The volume per atom, maximum zone-centre phonon frequency without LO shift, Poisson's ratio and density given here for 12 crystals of three elements come from GFN1-xTB calculations in tblite 0.8.0.

| crystal | volume per atom (Å³) | max. phonon at Γ, no LO shift (cm⁻¹) | Poisson's ratio | density (g/cm³) |
|---|---|---|---|---|
| NbMoS4 (R3m) | 16.77 | 393.02 | 0.3346 | 5.2 |
| Al7GaP8 (Pm) | 21.57 | 385.19 | 0.2641 | 2.4 |
| Si2PbN4 (I-42d) | 12.54 | 825.88 | 0.2939 | 6.0 |
| Ga3AlAs4 (P-4m2) | 23.42 | 336.71 | 0.2819 | 4.8 |
| In4As3P (Cmm2) | 27.67 | 332.38 | 0.3743 | 5.4 |
| Si2GeSn (P-4m2) | 24.95 | 351.31 | 0.3247 | 4.1 |
| Al5InP6 (C222) | 22.29 | 394.70 | 0.2915 | 2.7 |
| HfSi5N8 (Pm) | 12.03 | 964.07 | 0.3494 | 4.2 |
| Ga3In2P5 (R3m) | 23.70 | 372.12 | 0.2943 | 4.2 |
| B5SbP4 (Imm2) | 12.75 | 770.50 | 0.1853 | 3.9 |
| In5AsP4 (R3m) | 26.86 | 349.21 | 0.3428 | 4.8 |
| Al3Ga4As7 (C2) | 22.97 | 332.83 | 0.2949 | 4.6 |

Crystals with a larger volume per atom mostly have a lower maximum zone-centre phonon frequency without LO shift. Si2GeSn and Al3Ga4As7 run against the tendency. Si2GeSn has the larger volume per atom, 24.95 Å³ against 22.97 Å³, yet the higher maximum zone-centre phonon frequency without LO shift, 351.31 cm⁻¹ against 332.83 cm⁻¹.